The mean nearest-neighbour distance and work function of films that contain strontium

The values in the table are the mean nearest-neighbour distance and work function of 8 films that contain strontium, each calculated with r2SCAN in the unnamed plane-wave code.

| crystal | crystal structure | film | mean nearest-neighbour distance (Å) | work function (eV) |
|---|---|---|---|---|
| Sr2AlO4(001) | I4/mmm | 12.4 Å | 2.0922 | 4.2 |
| Sr3Zn3Ag4Au11(100) | – | 11 Å, Ag at the surface | 2.7843 | 4.1 |
| Sr3Zn3Au11Pd4(100) | – | 11 Å, Pd at the surface | 2.7368 | 4.1 |
| SrSi2(001) | P4_332 | 4.9 Å | 2.6097 | 3.3 |
| Sr5Al3Cu2Ge5(11-20) | – | 11 Å, Cu at the surface | 2.6514 | 3.3 |
| Sr5Zn2Al3Ge5(11-20) | – | 11 Å, Zn at the surface | 2.7013 | 3.2 |
| SrZn2Ag(110) | P4/mmm | 7.3 Å | 2.8104 | 3.0 |
| SrCu2N2(110) | P2/m | 5.0 Å | 1.9886 | 2.5 |

The work function ranged from 2.5 eV for SrCu2N2(110) to 4.2 eV for Sr2AlO4(001). In this table, the mean nearest-neighbour distance and the work function showed no clear relation to each other. The mean nearest-neighbour distance hardly separated Sr3Zn3Ag4Au11(100) from SrZn2Ag(110) (2.7843 Å against 2.8104 Å). The work function did, at 4.1 eV against 3.0 eV.